**Minimum direct gap, mean nearest-neighbour distance and density of crystals that contain tellurium**

The minimum direct gap, mean nearest-neighbour distance and density shown for these 16 crystals that contain tellurium come from r2SCAN calculations run in VASP 6.6.1. Unlike the other columns, the mean atomic mass follows directly from the formula.

```
crystal             minimum direct gap (eV)  mean nearest-neighbour distance (Å)  density (g/cm³)  mean atomic mass (u)
HgPb3Te4 (R3m)                         0.85                                 2.99            6.340                 166.6
ZnCd3Te2Se2 (Cm)                       0.95                                 2.62            5.613                 102.0
SnPb3Te4 (C2/m)                        0.78                                 3.22            7.577                 156.3
SrGeTeS6 (P312)                        0.65                                 2.46            3.551                  53.4
ZnInAsTe (R3m)                         0.61                                 2.54            5.555                  95.7
Mg4Hg2TeSe5 (P3m1)                     0.17                                 2.62            4.987                  85.1
Ge2Bi2Te3S2 (Cm)                       0.81                                 2.62            5.862                 112.2
Ge6TeSe5 (Cm)                          0.72                                 2.62            5.397                  79.9
Pb5Te4Se (I4/mmm)                      0.80                                 3.19            7.975                 162.5
MgTe (P6_422)                          2.42                                 2.83            4.210                  76.0
CdPb4Te5 (C2/m)                        1.30                                 3.17            7.834                 157.9
Ge2PbTe2Se (Cm)                        0.80                                 2.76            6.526                 114.4
Cd3Te2Se (C222)                        0.64                                 2.79            6.303                 111.9
Na2TeBr6 (Fm-3m)                       2.35                                 2.93            3.611                  72.6
Pb2TeS (Pmm2)                          0.83                                 2.99            7.465                 143.5
Zn5HgTe6 (P3m1)                        0.92                                 2.66            6.035                 107.8
```

The density ranges from 3.551 g/cm³ for SrGeTeS6 to 7.975 g/cm³ for Pb5Te4Se. As a rule, the density is higher where the mean atomic mass is higher, with some exceptions.

HgPb3Te4 runs against this: its mean atomic mass is higher than that of SnPb3Te4 (166.6 u against 156.3 u), yet its density is lower (6.340 g/cm³ against 7.577 g/cm³). The heavier atoms of HgPb3Te4 would raise its density, but they take up more room: 43.628 Å³ per atom against 34.262 Å³ for SnPb3Te4. As density is mean atomic mass over volume per atom, this makes HgPb3Te4 less dense than SnPb3Te4. Crystals that contain lead, 6 in number, average 7.286 g/cm³ in density. The remaining ones average 5.112 g/cm³.

Whether each of these crystals can be made is not settled by such calculations. Some of them exist only on paper.